## Crystals of three elements compared by volume per atom, formation energy and net spin moment per atom

We calculate the volume per atom, formation energy and net spin moment per atom of 13 crystals of three elements. We use PBE+U and run the calculations in VASP. The table below shows the results. The formula fixes the mean atomic mass. The calculations do not produce it.

```
crystal    structure  volume per atom (Å³)  formation energy (eV/atom)  mean atomic mass (u)  net moment per atom (μB)
GdIr4Sn6       I-42m                  22.0                       -0.40                   149                     0.000
Eu5Zn3Cd2     P4/mmm                  29.8                       -0.27                   118                     3.617
Na2EuIn4        Cmcm                  30.0                       -0.20                    94                     0.000
Eu3Ga2Fe6      Im-3m                  17.4                        0.09                    85                     0.791
Tl2Fe2O3      P2_1/c                  16.8                       -1.07                    81                     0.000
EuBe7Au3        R-3c                  14.5                       -0.01                    73                     0.638
Cs3Mn2O4        Fddd                  20.7                       -1.62                    64                     1.000
MnWO5           P4/n                  12.7                       -1.74                    46                     0.429
V2Cd3O8       Pmc2_1                  14.8                       -1.95                    44                     0.000
FeNi6O8         R-3m                   9.9                       -1.25                    36                     0.267
Rb2Mn6O13       C2/m                  12.8                       -1.77                    34                     0.857
Na2CoO2         C2/c                  13.1                       -1.45                    27                     0.200
V2S3O10         C2/c                  12.6                       -1.95                    24                     0.267
```

The formation energy neither rises nor falls in any clear way with the net spin moment per atom here. The 4 crystals that contain europium have a mean net spin moment per atom of 1.262 μB. The others have a mean of 0.336 μB.